### Table of electron affinity, minimum direct gap and ionisation energy for films with (110) faces

Listed here are 8 films with (110) faces with their electron affinity, minimum direct gap and ionisation energy, calculated at the HSE06 level using VASP 6.6.1. All structures had first been relaxed using PBEsol.

| crystal | crystal structure | film | electron affinity (eV) | minimum direct gap (eV) | ionisation energy (eV) |
|---|---|---|---|---|---|
| Pb2SeS(110) | P4mm | 15.3 Å | 3.484 | 1.153 | 4.627 |
| AlCuTe2(110) | I-42d | 8.5 Å | 4.011 | 2.000 | 5.616 |
| BP(110) | zinc blende | 16.0 Å | 4.782 | 2.345 | 5.944 |
| AgCl(110) | rock salt | 21.2 Å | 4.019 | 2.507 | 6.426 |
| YAl2N3(110) | Cmc2_1 | 10.0 Å | 1.519 | 2.926 | 4.446 |
| AlN(110) | zinc blende | 7.7 Å | 2.791 | 3.922 | 6.340 |
| RbBr(110) | CsCl type | 14.4 Å | 1.204 | 4.650 | 5.854 |
| CsCl(110) | rock salt | 9.7 Å | 1.039 | 5.433 | 6.472 |

The minimum direct gap ranges from 1.153 eV for Pb2SeS(110) to 5.433 eV for CsCl(110). As a tendency, the minimum direct gap and the electron affinity run in opposite directions: the crystals whose minimum direct gap is larger mostly have an electron affinity that is smaller. BP(110) does not fit this tendency: its minimum direct gap is larger than that of Pb2SeS(110) (2.345 eV against 1.153 eV), yet its electron affinity is larger (4.782 eV against 3.484 eV).